### Density of states near the Fermi level and mean nearest-neighbour distance for a set of crystals of four elements

The table lists the density of states near the Fermi level and mean nearest-neighbour distance of 12 crystals of four elements, calculated with PBE in CP2K 2026.2.

| crystal | structure | DOS within 0.2 eV of the Fermi level (states/eV per atom) | mean nearest-neighbour distance (Å) |
|---|---|---|---|
| TiWSiC | R3m | 0.730 | 2.25 |
| Ti3MoSi3Ge | Pm | 0.627 | 2.50 |
| TaNbMoC2 | R3m | 0.527 | 2.16 |
| MgTaZnRe | F-43m | 0.510 | 2.77 |
| RbWN2F | P4/mmm | 0.343 | 2.20 |
| Cs2AlAgI6 | P4/mmm | 0.130 | 3.11 |
| GaInSbN | P3m1 | 0.218 | 2.22 |
| TiWSi2Ge2 | C2 | 0.373 | 2.56 |
| InAgSn2O6 | I-42m | 0.066 | 2.16 |
| HfTi2MoC4 | P2/m | 0.381 | 2.18 |
| Li2ZrMoO4 | P-6m2 | 0.648 | 2.10 |
| ZrNb4C2N3 | R-3m | 0.424 | 2.23 |

The largest mean nearest-neighbour distance in the table belongs to Cs2AlAgI6 (3.11 Å), the smallest mean nearest-neighbour distance to Li2ZrMoO4 (2.10 Å). The density of states near the Fermi level shows no systematic dependence on the mean nearest-neighbour distance for these crystals. InAgSn2O6 and HfTi2MoC4 have nearly the same mean nearest-neighbour distance (2.16 Å and 2.18 Å) but clearly different densities of states near the Fermi level (0.066 states/eV per atom and 0.381 states/eV per atom).